In the table below are the lattice parameter b and effective hole mass of 9 crystals of space group P2. These values were not taken from elsewhere but calculated by us with PBEsol in Quantum ESPRESSO.

| crystal | b (Å) | hole mass (mₑ) |
|---|---|---|
| SnSiO4 | 5.265 | 5.4 |
| La2TaNbO8 | 5.665 | 1.9 |
| TaNbIn2O8 | 5.791 | 2.0 |
| Si3SnO8 | 5.213 | 1.3 |
| Ti3GeO8 | 5.436 | 1.7 |
| YScNb2O8 | 5.402 | 2.4 |
| ZnCdW2O8 | 5.837 | 1.1 |
| CdHgW2O8 | 5.922 | 1.1 |
| La4Cu2AgAuSe8 | 6.426 | 0.8 |

Looking across the table, the lattice parameter b and the effective hole mass mostly move in opposite directions, so that a larger lattice parameter b usually comes with a smaller effective hole mass. Against this trend, TaNbIn2O8 combines a larger lattice parameter b than Si3SnO8 (5.791 Å versus 5.213 Å) with an effective hole mass that is larger (2.0 mₑ versus 1.3 mₑ). The effective hole mass ranges from 0.8 mₑ for La4Cu2AgAuSe8 up to 5.4 mₑ for SnSiO4.